We calculated the minimum direct gaps of 6 crystals that contain zinc with rSCAN, using GPAW 26.7.0, and the results are listed below. The geometries come from an earlier relaxation with HSE06. The mean atomic mass column is not computed by the method. It is fixed by the formula of each crystal.

| crystal | structure | mean atomic mass (u) | minimum direct gap (eV) |
|---|---|---|---|
| ZnO | wurtzite | 41 | 1.224 |
| ZnSnP2 | I-42d | 62 | 1.240 |
| HfZn2SiO6 | R3 | 43 | 4.168 |
| ZnTe | P6_422 | 96 | 0.919 |
| ZnCu2SiTe4 | I-42m | 91 | 0.604 |
| Zn2SiSnO6 | R3 | 37 | 2.918 |

If you compare pairs of crystals, the one with the higher mean atomic mass mostly has the smaller minimum direct gap. Not every pair follows this. For ZnSnP2 the mean atomic mass is 62 u and the minimum direct gap is 1.240 eV. For ZnO they are 41 u and 1.224 eV. So the higher mean atomic mass here comes with the larger minimum direct gap. HfZn2SiO6 comes out on top in minimum direct gap, at 4.168 eV, while ZnCu2SiTe4 sits at the bottom with 0.604 eV.